Values of mean nearest-neighbour distance and band gap for 11 crystals that contain scandium follow. They were calculated with GAM in VASP 6.6.1.

| crystal | structure | mean nearest-neighbour distance (Å) | band gap (eV) |
|---|---|---|---|
| ScP | rock salt | 2.64 | 0.0 |
| Y3Sc2InN6 | P-3m1 | 2.37 | 0.5 |
| Sc2FeGe2Sn4 | I4/mmm | 2.69 | 0.0 |
| Sc2Ga4FeGe2 | I4/mmm | 2.59 | 0.0 |
| Sc2Al3InN6 | P-3m1 | 2.14 | 1.1 |
| Sc2Se3 | C2/m | 2.67 | 0.9 |
| Sc2Ga3InN6 | P-3m1 | 2.21 | 1.4 |
| Sc2Al4FeGe2 | I4/mmm | 2.57 | 0.0 |
| Sc2S3 | C2/m | 2.52 | 1.4 |
| Sc2Zn4FeGe2 | I4/mmm | 2.66 | 0.0 |
| Sc2O3 | C2/m | 2.05 | 3.8 |

At 2.69 Å, the mean nearest-neighbour distance of Sc2FeGe2Sn4 is the largest mean nearest-neighbour distance in the table. At 2.05 Å, that of Sc2O3 is the smallest mean nearest-neighbour distance. A larger band gap tends to go with a smaller mean nearest-neighbour distance, with some exceptions. The trend does not hold for Sc2Se3 and Sc2Al4FeGe2. Sc2Se3 has the larger band gap, 0.9 eV against 0.0 eV, but its mean nearest-neighbour distance is larger, 2.67 Å against 2.57 Å. With only one element changing down its group, the mean nearest-neighbour distance increases throughout: Sc2O3 2.05 Å, Sc2S3 2.52 Å, Sc2Se3 2.67 Å.